**Fermi velocity and density of states at the Fermi level of crystals of two elements**

The table below covers 10 crystals of two elements. The Fermi velocity and density of states at the Fermi level in it were calculated with PBE, using Quantum ESPRESSO. The structures weren't relaxed again. They had been relaxed with PBEsol before. You get the mean atomic mass straight from the formula, so it isn't a calculated result.

```
crystal             mean Fermi velocity (×10⁵ m/s)  DOS at the Fermi level (states/eV per atom)  mean atomic mass (u)
Ti3Ag (Cu3Au type)                            1.51                                          2.2                  62.9
CrNi (CsCl type)                              1.96                                          2.5                  55.3
MnNi3 (Cu3Au type)                            2.58                                          0.9                  57.8
MnNi (CsCl type)                              3.52                                          0.8                  56.8
ZrTa (Cmmm)                                   4.18                                          1.7                 136.1
NiRu (CsCl type)                              4.33                                          1.1                  79.9
NiSi (Pmmn)                                   5.84                                          0.3                  43.4
ScNi (CsCl type)                              6.07                                          0.7                  51.8
NiSi (rock salt)                              7.93                                          0.6                  43.4
Al3Sn (C2/m)                                 11.20                                          0.4                  49.9
```

The density of states at the Fermi level spans from 0.3 states/eV per atom for NiSi (Pmmn) up to 2.5 states/eV per atom for CrNi. Now compare density of states at the Fermi level with Fermi velocity: crystals with a higher density of states at the Fermi level mostly have a lower Fermi velocity.

If you compare ZrTa with MnNi3, it goes against the trend. ZrTa has the higher density of states at the Fermi level (1.7 states/eV per atom against 0.9 states/eV per atom), and still its Fermi velocity (4.18 ×10⁵ m/s) is higher than that of MnNi3 (2.58 ×10⁵ m/s). There is another exception in NiRu and MnNi. Of the two, NiRu has the higher density of states at the Fermi level, 1.1 states/eV per atom against 0.8 states/eV per atom, yet its Fermi velocity is higher than that of MnNi: 4.33 ×10⁵ m/s compared with 3.52 ×10⁵ m/s.